This table collects calculated formation energy and shear modulus for 16 crystals of space group P3m1, obtained with LDA in SIESTA.

```
crystal,formation energy (eV/atom),shear modulus (GPa)
Hf2SeS3,-1.71,33
ZrSeS,-1.61,31
HfTeSe,-1.09,27
LiInSe2,-0.80,13
MgCd2Se3,-0.73,15
NaLi5As2,-0.71,29
NaLi5P2,-0.67,31
NaLi5Sb2,-0.63,23
NaLi5Bi2,-0.54,21
Ga3InSe4,-0.54,21
PtSeS,-0.46,49
CdHgSeS,-0.44,12
Ga2InAs2P,-0.26,39
GaInAs2,-0.24,33
SnTeSe,-0.22,13
ZnHgTeSe,-0.21,14
```

Among these crystals, the shear modulus is highest for PtSeS (49 GPa) and lowest for CdHgSeS (12 GPa). Sorting by the formation energy gives no clear order in the shear modulus. Crystals that contain arsenic, 3 in number, have a mean shear modulus of 34 GPa, while the rest average 23 GPa. Replacing one element by the next in its group decreases the shear modulus each time: NaLi5P2 31 GPa, NaLi5As2 29 GPa, NaLi5Sb2 23 GPa, NaLi5Bi2 21 GPa.